For 10 crystals that contain germanium, band gaps were calculated with HSE03 using VASP 6.6.1. The results are listed below. Geometries come from an earlier relaxation with r2SCAN. The mean atomic mass is not a calculated result. It follows from the formula.

```json
[
  {"crystal": "SiGeO4", "structure": "C222_1", "mean atomic mass (u)": 27.45, "band gap (eV)": 6.2},
  {"crystal": "Sc2GeSnO7", "structure": "Cm", "mean atomic mass (u)": 35.75, "band gap (eV)": 5.1},
  {"crystal": "HfSi2GeO8", "structure": "Immm", "mean atomic mass (u)": 36.27, "band gap (eV)": 4.2},
  {"crystal": "SiGeSnN4", "structure": "P2_1/m", "mean atomic mass (u)": 39.35, "band gap (eV)": 3.0},
  {"crystal": "Si7Ge9", "structure": "Cm", "mean atomic mass (u)": 53.14, "band gap (eV)": 0.9},
  {"crystal": "SiGe7", "structure": "P-4m2", "mean atomic mass (u)": 67.06, "band gap (eV)": 0.7},
  {"crystal": "GeSe2", "structure": "P6_222", "mean atomic mass (u)": 76.86, "band gap (eV)": 0.7},
  {"crystal": "Mg2Ge2Te3Se2S", "structure": "Cm", "mean atomic mass (u)": 76.67, "band gap (eV)": 0.5},
  {"crystal": "GeSn", "structure": "P3m1", "mean atomic mass (u)": 95.67, "band gap (eV)": 0.0},
  {"crystal": "GeSnSb2Te4Se", "structure": "Cm", "mean atomic mass (u)": 113.80, "band gap (eV)": 0.0}
]
```

Averaged over the 3 crystals that contain oxygen, band gap is 5.2 eV. Over the other crystals it is 0.8 eV. Mean atomic mass generally runs against band gap: crystals whose band gap is larger mostly have a lower mean atomic mass. GeSe2 and Mg2Ge2Te3Se2S do not fit this pattern. Band gap is larger for GeSe2 (0.7 eV against 0.5 eV), while its mean atomic mass is higher (76.86 u against 76.67 u).

Not every crystal here is known to be makeable, since calculations of this kind do not show that. Some exist only on paper.